In a series of VASP 6.6.1 calculations with HSE06+D3, the minimum direct gap, density and volume per atom were determined for 8 crystals of three elements, and the table summarizes the outcome.

```
crystal,minimum direct gap (eV),density (g/cm³),volume per atom (Å³)
H3C4O (P2_1/c),3.8,1.35,10.283
H11C16N3 (P-1),2.6,1.39,9.797
H2C7S6 (P-1),2.2,1.91,16.172
Cu2SnCl6 (R-3),2.3,3.51,24.124
Mg2Al2Se5 (P-3m1),2.2,3.96,23.155
MgPSe3 (R-3),3.1,4.01,24.202
Sb2Te2Se (P-1),0.4,6.28,30.532
Bi2Te2S (R-3m),0.7,7.45,31.448
```

Of all the crystals listed, Bi2Te2S shows the highest density (7.45 g/cm³) and H3C4O the lowest (1.35 g/cm³). Crystals with a larger volume per atom tend to have a higher density as well, although the trend is not strict.

One pair that departs from this trend is H3C4O and H11C16N3. Although the volume per atom of H3C4O is larger (10.283 Å³ compared with 9.797 Å³), its density of 1.35 g/cm³ is lower than the 1.39 g/cm³ found for H11C16N3. Density is the mean atomic mass divided by the volume per atom. With the mass in u and the volume in Å³, multiplying the quotient by 1.6605 gives the density in g/cm³. The 3 crystals that contain carbon have a mean density of 1.55 g/cm³, while the remaining crystals average 5.04 g/cm³.